### Density, Poisson's ratio and Young's modulus in a set of crystals that contain tantalum

Here I report calculated density, Poisson's ratio and Young's modulus for 9 crystals that contain tantalum. All values come from EAM calculations carried out in LAMMPS 22 Jul 2025.

```
crystal          density (g/cm³)  Poisson's ratio  Young's modulus (GPa)
Ta2Co9W (R3m)              12.18           0.3952                    134
Ta8CoNi3 (P422)            15.02           0.3612                    136
Ta7Ag (Im-3m)              15.75           0.3325                    169
Ta2Mo3 (R-3m)              13.08           0.3141                    258
TaWMo2 (P2/m)              14.24           0.3076                    301
TaW2Mo (Ama2)              16.03           0.2998                    323
TaW14Mo (I-42m)            17.71           0.2884                    336
TaW3 (Fm-3m)               18.69           0.2976                    338
TaW6 (R-3)                 18.92           0.2898                    368
```

I find the highest Poisson's ratio for Ta2Co9W and the lowest for TaW14Mo, at 0.3952 and 0.2884 respectively. A higher Poisson's ratio mostly goes along with a lower Young's modulus in this set. An exception: TaW3 has a higher Poisson's ratio than TaW14Mo (0.2976 against 0.2884), yet its Young's modulus of 338 GPa is higher than the 336 GPa of TaW14Mo. The mean Poisson's ratio is 0.3025 for the 4 crystals that contain molybdenum and 0.3353 for those that do not.